Here we turn to 16 point defects in crystals that contain aluminium. Their maximum gap near the Fermi level and maximum atomic spin moment, as calculated with SCAN in VASP 6.6.1, are listed in the table that follows. The starting point for these calculations was a set of structures already relaxed with PBE.

```
crystal    crystal structure                                                                                defect  max. gap near the Fermi level (eV)  max. spin moment of an atom (μB)
Al2O3                   R-3c                                                            Zr-doped, cell of 40 atoms                               5.718                             0.719
NbAlO4                  Cmmm                   Al vacancy, +2% biaxial strain in the (001) plane, cell of 23 atoms                               1.457                             0.464
YScAlN3                   Pm                                            Al vacancy (6-fold site), cell of 23 atoms                               0.479                             0.440
AlBO3                   R-3c                                                            Ge-doped, cell of 40 atoms                               3.427                             0.405
ScAlO3                   R32                                                                               16.7% F                               3.854                             0.404
ZnAl2Se4                 I-4                                            Al vacancy (site 1 of 2), cell of 34 atoms                               2.053                             0.386
ScAlGa2N4                R3m  Ga vacancy (site 2 of 2), +0.8% biaxial strain in the (0001) plane, cell of 31 atoms                               1.277                             0.381
Al3GaO6                   R3                                                                              8.33% Sn                               3.529                             0.361
CaAlF5                  C2/c                                                            Pb-doped, cell of 28 atoms                               4.635                             0.322
ScAlN2                  P3m1                                                            Ge-doped, cell of 36 atoms                               1.291                             0.290
AlN                 P6_3/mmc                                                      N interstitial, cell of 49 atoms                               2.545                             0.286
AlGa5N6                 P31m                                                     Al interstitial, cell of 37 atoms                               1.062                             0.205
AlBN2                  P-4m2                                                           N vacancy, cell of 31 atoms                               1.857                             0.148
AlIn3O6                   R3                                                            Zn-doped, cell of 40 atoms                               1.773                             0.110
Al4AsP3                 Amm2                   As vacancy, −1% biaxial strain in the (001) plane, cell of 31 atoms                               0.837                             0.071
Al3InN4                P-43m                                                           N vacancy, cell of 31 atoms                               2.680                             0.059
```

The maximum gap near the Fermi level does not appear to follow the maximum atomic spin moment in any clear way across this table. If we separate out the 6 crystals that contain oxygen, their mean maximum atomic spin moment comes to 0.411 μB, compared with 0.259 μB for the others.